### Computed band gaps of selected crystals that contain indium

The table lists the band gaps of 12 crystals that contain indium, calculated with revPBE in Quantum ESPRESSO. The structures used in these calculations had previously been relaxed with PBE. The column of mean atomic masses follows from the formulas and requires no calculation of the crystals.

```
crystal,structure,band gap (eV),mean atomic mass (u)
In3Pt3Sn2,Pmm2,0.00,146
GaInSb2,P3m1,0.00,107
GaInAs2,P3m1,0.00,84
Ba2NbInO6,Amm2,1.86,58
GaInN2,P3m1,0.26,53
Na2In2GeS6,Cc,2.37,49
InAlN2,Pmn2_1,1.03,42
Al3GaIn2N6,P3m1,0.91,39
AlInO3,I4/mcm,0.85,38
Al2GaInO6,R3,3.09,33
Sc8AlInN10,R-3m,0.38,32
ScInSi2O7,C2,3.62,30
```

Averaged over the 4 crystals that contain oxygen, the band gap is 2.35 eV, while the other crystals give a mean of 0.62 eV. For most pairs of crystals in the table, the one with the larger band gap has the lower mean atomic mass. One deviation concerns Na2In2GeS6 and Sc8AlInN10: with 2.37 eV against 0.38 eV, Na2In2GeS6 has the larger band gap, yet its mean atomic mass, 49 u, is higher than the 32 u of Sc8AlInN10.